## Table of minimum direct gap and mean nearest-neighbour distance for single layers

Here are 15 single layers. For each I give the minimum direct gap and mean nearest-neighbour distance as I calculated them at the PBE level with VASP.

| crystal | minimum direct gap (eV) | mean nearest-neighbour distance (Å) |
|---|---|---|
| AlAs | 2.257 | 2.36 |
| Pt4Te2SeS5 | 1.015 | 2.45 |
| ZnPt3Se4 | 0.295 | 2.47 |
| GeSnTeSe | 0.988 | 2.72 |
| InI3 | 1.940 | 2.96 |
| ScBi2SbTe6 | 1.241 | 2.98 |
| AlGaIn4Se6 | 1.606 | 2.56 |
| GaBiTeSe2 | 0.532 | 2.79 |
| MgCdCl4 | 4.161 | 2.56 |
| In4TeSeS2 | 1.317 | 2.61 |
| Mg4I5Br3 | 3.716 | 2.81 |
| Bi3SbS6 | 1.240 | 2.72 |
| InBi2SbTe6 | 0.877 | 3.03 |
| Ge2SeS3 | 0.342 | 2.45 |
| InCuSe2 | 0.983 | 2.64 |

The spread in mean nearest-neighbour distance is set by InBi2SbTe6, at 3.03 Å, and AlAs, at 2.36 Å. There is no pattern I can make out linking minimum direct gap to mean nearest-neighbour distance for these crystals.